For 9 films that contain selenium, the electron affinity, band gap and surface energy were computed with WC, using SIESTA 5.4.2. The results are given in the table.

| crystal | crystal structure | film | electron affinity (eV) | band gap (eV) | surface energy (J/m²) |
|---|---|---|---|---|---|
| Mg2Zn2SeS3(11-20) | P3m1 | 3.9 Å | 3.1 | 3.04 | 0.466 |
| CdSe(10-10) | wurtzite | 3.7 Å | 3.6 | 1.96 | 0.330 |
| Sn2Sb2Se5(010) | Cm | 5.9 Å | 3.7 | 1.05 | 0.183 |
| ZnCdTeSe(11-20) | R3m | 6.6 Å | 3.7 | 1.71 | 0.407 |
| SnPbSeS(11-20) | R3m | 10.5 Å | 3.9 | 0.42 | 0.502 |
| ZnCu2GeSe2S2(110) | Pmn2_1 | 10.0 Å | 4.1 | 1.07 | 0.339 |
| GaCuSe2(110) | I-42d | 5.9 Å | 4.7 | 0.68 | 0.430 |
| TlCuSe2(110) | I-42d | 6.2 Å | 4.8 | 0.32 | 0.380 |
| Ga2Se3(10-11) | R-3c | 8.0 Å | 5.0 | 0.76 | -0.008 |

Looking at the electron affinity column, the largest value is 5.0 eV for Ga2Se3(10-11) and the smallest is 3.1 eV for Mg2Zn2SeS3(11-20). The band gap and the electron affinity tend to move in opposite directions here: a larger band gap usually comes with a smaller electron affinity. The trend does not hold for Ga2Se3(10-11) and SnPbSeS(11-20). The band gap is 0.76 eV for Ga2Se3(10-11) and 0.42 eV for SnPbSeS(11-20), while the electron affinity is 5.0 eV and 3.9 eV respectively, so the electron affinity of Ga2Se3(10-11) is larger. Averaged over the 3 crystals that contain copper, the electron affinity is 4.5 eV. For the remaining crystals the mean is 3.8 eV.